## Computed values of minimum optical phonon frequency, maximum zone-centre phonon frequency without LO shift and density for crystals of three elements

Every value in the table below is a calculated one: VASP was used with rev-vdW-DF2 to obtain the minimum optical phonon frequency, maximum zone-centre phonon frequency without LO shift and density of 8 crystals of three elements.

| crystal | min. optical phonon at Γ (cm⁻¹) | max. phonon at Γ, no LO shift (cm⁻¹) | density (g/cm³) |
|---|---|---|---|
| Ge2TeSe (P4/mmm) | −112.2 | 87.95 | 5.91 |
| CuBiO2 (Pma2) | −109.1 | 511.51 | 7.59 |
| HfTiS4 (P3m1) | −95.5 | 346.96 | 4.71 |
| ScBN2 (P-3m1) | −65.9 | 900.69 | 3.52 |
| ZrPbBr6 (P312) | 10.9 | 209.30 | 4.67 |
| WMoO4 (P-6m2) | 23.8 | 716.09 | 8.25 |
| MgTiO3 (P4mm) | 84.4 | 805.37 | 3.20 |
| AlCo3C (Pm-3m) | 178.3 | 665.29 | 7.06 |

There is no obvious tendency connecting maximum zone-centre phonon frequency without LO shift and density in this table, so one cannot be used to guess the other. At one end of the range is WMoO4, whose density is highest in the table at 8.25 g/cm³, and at the other end is MgTiO3, whose density is lowest, at 3.20 g/cm³.

In the table of phonon frequencies, a negative entry is how an imaginary frequency is usually written. An imaginary frequency means that the structure is not stable in this form.